The following table covers 10 films that contain tin. Their density of states near the Fermi level, work function and surface energy are not measured values but results of PBE calculations that I carried out with Quantum ESPRESSO 7.5.

```
crystal         crystal structure    film  DOS within 0.2 eV of the Fermi level (states/eV per atom)  work function (eV)  surface energy (J/m²)
HfSn2(0001)                P6_222   5.1 Å                                                       0.90                3.86                   1.04
Ni3Sn4(110)                  C2/m   7.8 Å                                                       0.68                4.43                   1.01
CuAuSn2(010)                 Imm2   5.3 Å                                                       0.59                4.36                   0.86
Ni3Sn2Sb2(110)               C2/m   7.7 Å                                                       0.60                4.40                   0.83
GeSnC2(11-20)                 R3m   3.4 Å                                                       0.40                4.12                   0.66
ZnCuSn(110)                  Fmmm   4.5 Å                                                       0.57                4.50                   0.58
Sn4As3(10-11)                R-3m  10.7 Å                                                       0.36                4.39                   0.44
CuAgSn(001)                I4/mmm  12.8 Å                                                       0.36                4.29                   0.43
GeSn(010)                    Fmmm   5.5 Å                                                       0.46                4.02                   0.38
SnBi(100)                   I-4m2   9.3 Å                                                       0.51                4.15                   0.30
```

Among these crystals, the surface energy reaches its maximum of 1.04 J/m² for HfSn2(0001) and its minimum of 0.30 J/m² for SnBi(100). The table shows a general trend of higher surface energies in crystals with higher densities of states near the Fermi level. The tendency does not hold for SnBi(100) and Sn4As3(10-11). The density of states near the Fermi level is 0.51 states/eV per atom for SnBi(100) and 0.36 states/eV per atom for Sn4As3(10-11), so it is higher for SnBi(100), whereas the surface energy of SnBi(100) (0.30 J/m²) is lower than that of Sn4As3(10-11) (0.44 J/m²).